Results for crystals that contain aluminium: longitudinal speed of sound, Young's modulus, bulk modulus and Debye temperature

Below are 13 crystals that contain aluminium with their longitudinal speed of sound, Young's modulus, bulk modulus and Debye temperature, each calculated with PET-OMAD-S using UPET 0.3.1.

| crystal | longitudinal speed of sound (km/s) | Young's modulus (GPa) | bulk modulus (GPa) | elastic Debye temperature (K) |
|---|---|---|---|---|
| BaAl2Ga2 (Cmm2) | 4.17 | 68 | 50 | 273.93 |
| AlP (NiAs type) | 7.33 | 105 | 110 | 478.79 |
| YAlN2 (Ima2) | 6.51 | 88 | 138 | 379.60 |
| TiAl3C3 (P6_3/mmc) | 9.73 | 301 | 174 | 873.66 |
| AlGa3Sb3P (Pm) | 4.31 | 73 | 54 | 266.44 |
| Al2In2SbAs3 (Amm2) | 4.33 | 69 | 55 | 260.90 |
| Al3SbAs2 (Imm2) | 5.20 | 86 | 61 | 334.55 |
| AlGa2In3Sb6 (C222) | 3.70 | 59 | 43 | 216.62 |
| Sc5AlN6 (R32) | 8.53 | 198 | 167 | 649.21 |
| AlNi (P4/mmm) | 6.26 | 163 | 156 | 467.32 |
| Al5AsP4 (I-4m2) | 7.13 | 105 | 80 | 474.63 |
| ScAlIn2N4 (Cmmm) | 7.21 | 275 | 199 | 598.55 |
| TiAlCu2 (P4mm) | 5.29 | 98 | 127 | 338.36 |

Crystals with a higher Debye temperature mostly have a higher longitudinal speed of sound as well, though the trend is not strict. One exception is BaAl2Ga2, with a Debye temperature of 273.93 K and a longitudinal speed of sound of 4.17 km/s, compared with Al2In2SbAs3, with a Debye temperature of 260.90 K and a longitudinal speed of sound of 4.33 km/s. Its Debye temperature is higher, but its longitudinal speed of sound is lower. The 4 crystals that contain antimony have a mean Debye temperature of 269.63 K, and the others one of 503.78 K. The Debye temperature is highest for TiAl3C3, with 873.66 K, and lowest for AlGa2In3Sb6, with 216.62 K.